**Calculated substitution energy, distance to the site's neighbours and change in volume per atom for boron-doped crystals**

We calculated substitution energy, distance to the site's neighbours and change in volume per atom for 10 boron-doped crystals with PET-OMAD-S, running UPET. The values follow.

| crystal | crystal structure | defect | substitution energy (eV) | mean distance to neighbours (Å) | change in volume (%) |
|---|---|---|---|---|---|
| Pt3Bi2S2 | I2_13 | B-doped, cell of 28 atoms | 2.0 | 2.0255 | -0.6 |
| W2C | P-31m | B-doped, cell of 27 atoms | -0.2 | 2.1403 | 0.5 |
| Si3Ge4Sn | I2_12_12_1 | B-doped, cell of 32 atoms | 0.6 | 2.1105 | -2.9 |
| Ge | diamond | B-doped, cell of 54 atoms | 0.7 | 2.1407 | -2.0 |
| Si5Sn | P3m1 | B-doped, cell of 36 atoms | 0.3 | 2.2292 | -2.4 |
| Si3SnC4 | P3m1 | B-doped, −1.5% biaxial strain in the (0001) plane, cell of 32 atoms | 1.7 | 1.9356 | 0.6 |
| GePb2C | R3m | B-doped, cell of 28 atoms | -1.4 | 2.3924 | -0.2 |
| ZnCdSe2 | P-4m2 | B-doped, cell of 32 atoms | 2.4 | 2.1103 | -2.3 |
| SiC | R3m | B-doped, cell of 40 atoms | 2.0 | 1.9257 | 1.1 |
| Zr4C3N | R-3m | B-doped, cell of 32 atoms | 1.3 | 2.3565 | 0.7 |

Of all entries, B-doped GePb2C has the largest distance to the site's neighbours (2.3924 Å) and B-doped SiC the smallest (1.9257 Å). A higher substitution energy tends to go with a smaller distance to the site's neighbours, with some exceptions. The tendency fails for B-doped Zr4C3N and B-doped W2C: substitution energy 1.3 eV against -0.2 eV, distance to the site's neighbours 2.3565 Å against 2.1403 Å. The crystal with the higher substitution energy, B-doped Zr4C3N, has the larger distance to the site's neighbours. Averaged over the 4 crystals that contain silicon, the distance to the site's neighbours is 2.0503 Å, against 2.1943 Å for the rest.